### Computed formation energy and density, crystals that contain carbon

The table lists formation energy and density for 12 crystals that contain carbon, calculated with SevenNet-0 in SevenNet. Mean atomic mass comes from the formula alone, not from the calculations.

```
crystal     structure  formation energy (eV/atom)  density (g/cm³)  mean atomic mass (u)
HfW3C2       P6_3/mmc                      0.0061             15.2                   126
TaWC2            Imm2                     -0.1777             14.5                    97
Ta2Nb4C3         C2/m                     -0.5697             10.0                    86
ScZrRu6C2      P4/mmm                     -0.3427              9.3                    77
Zr3C           P6_322                     -0.4866              6.2                    71
GeC              R-3m                      0.5705              5.6                    42
Si5GeSn3C9       P31m                      0.2748              4.9                    38
Si7SnC8            Cm                     -0.0868              3.8                    26
TiSiC2          P-4m2                     -0.2129              3.5                    25
Si6GeC5          P3m1                     -0.0991              3.5                    25
Si6Ge3C            Cm                      0.1825              3.5                    40
CaB2C2         I4/mcm                     -0.4268              2.7                    17
```

GeC has the highest formation energy (0.5705 eV/atom), Ta2Nb4C3 the lowest (-0.5697 eV/atom). The formation energy and the density show no clear relation in this table. Of the entries, 4 contain germanium. Their formation energy averages 0.2322 eV/atom, that of the others -0.2871 eV/atom.